Calculations with r2SCAN in GPAW 26.7.0 provided the net spin moment per atom and Fermi velocity of 9 crystals with the half-Heusler structure, which are listed in the table below.

| crystal | net moment per atom (μB) | mean Fermi velocity (×10⁵ m/s) |
|---|---|---|
| CeCuBi | 0.35 | 0.98 |
| PdMoSi | 0.66 | 1.92 |
| AlCoNi | 0.71 | 2.17 |
| AlCoCu | 0.50 | 2.62 |
| CoNiSi | 0.68 | 2.68 |
| TiVSi | 1.43 | 3.17 |
| AlCoAg | 0.61 | 3.85 |
| MnAuSb | 1.62 | 5.57 |
| MnPtSb | 1.38 | 8.17 |

The table shows a tendency for the Fermi velocity to be higher in crystals whose net spin moment per atom is larger. AlCoNi and AlCoAg run against this tendency. AlCoNi has the larger net spin moment per atom of the two (0.71 μB and 0.61 μB), while its Fermi velocity is lower (2.17 ×10⁵ m/s and 3.85 ×10⁵ m/s). Of the crystals in the table, 4 contain cobalt. Their mean net spin moment per atom is 0.62 μB, against 1.09 μB for the others.